We use VASP to calculate, with PBE, the mean nearest-neighbour distance and band gap of 10 crystals of space group Immm that contain fluorine. The table collects the results. The formula fixes the mean atomic mass, so no calculation enters it.

```
crystal    mean atomic mass (u)  mean nearest-neighbour distance (Å)  band gap (eV)
AlFeF5                     25.4                                1.838            0.6
GaFeF5                     31.5                                1.912            0.5
MgZn3F8                    31.0                                2.036            4.0
MgMn3F8                    28.4                                2.062            2.3
Li3Ag2F5                   33.2                                2.082            1.3
MgCd3F8                    42.8                                2.118            3.4
Na3Ag2F5                   38.0                                2.375            1.0
SrCa2F6                    31.3                                2.407            6.9
BaCa2F6                    36.8                                2.433            6.7
Cs2CdClF3                  67.2                                2.508            3.6
```

Of all entries, Cs2CdClF3 shows the largest mean nearest-neighbour distance (2.508 Å), while AlFeF5 shows the smallest mean nearest-neighbour distance (1.838 Å). Where the mean atomic mass is higher, the mean nearest-neighbour distance tends to be larger too.

The tendency fails for GaFeF5 against MgMn3F8: the mean atomic mass of GaFeF5 is higher (31.5 u versus 28.4 u), and still its mean nearest-neighbour distance is smaller (1.912 Å versus 2.062 Å). Compare GaFeF5 and SrCa2F6. Their mean atomic mass nearly matches (31.5 u, 31.3 u), while the mean nearest-neighbour distance clearly differs (1.912 Å, 2.407 Å).